The maximum zone-centre phonon frequencies without LO shift shown for these 8 crystals that contain tantalum come from EAM calculations run in LAMMPS 22 Jul 2025. Mean atomic masses come from the chemical formulas, not from the calculations.

| crystal | max. phonon at Γ, no LO shift (cm⁻¹) | mean atomic mass (u) |
|---|---|---|
| TiTaAl4 (F222) | 294.30 | 56.1 |
| TaFe2 (cubic Laves) | 446.49 | 97.5 |
| TiTaMo6 (P4/mmm) | 292.73 | 100.6 |
| Ta3Ni4 (R-3) | 282.90 | 111.1 |
| TaCo (CsCl type) | 223.13 | 119.9 |
| Zr2Ta (P3m1) | 204.08 | 121.1 |
| TaW3Mo (Fmm2) | 238.71 | 165.7 |
| TaW7 (Pm-3) | 281.82 | 183.5 |

Of the crystals listed, TaFe2 has the highest maximum zone-centre phonon frequency without LO shift, at 446.49 cm⁻¹, and Zr2Ta the lowest, at 204.08 cm⁻¹. A higher mean atomic mass mostly goes with a lower maximum zone-centre phonon frequency without LO shift. TaW7 runs against this: its mean atomic mass is higher than that of TaCo (183.5 u against 119.9 u), yet its maximum zone-centre phonon frequency without LO shift is higher (281.82 cm⁻¹ against 223.13 cm⁻¹).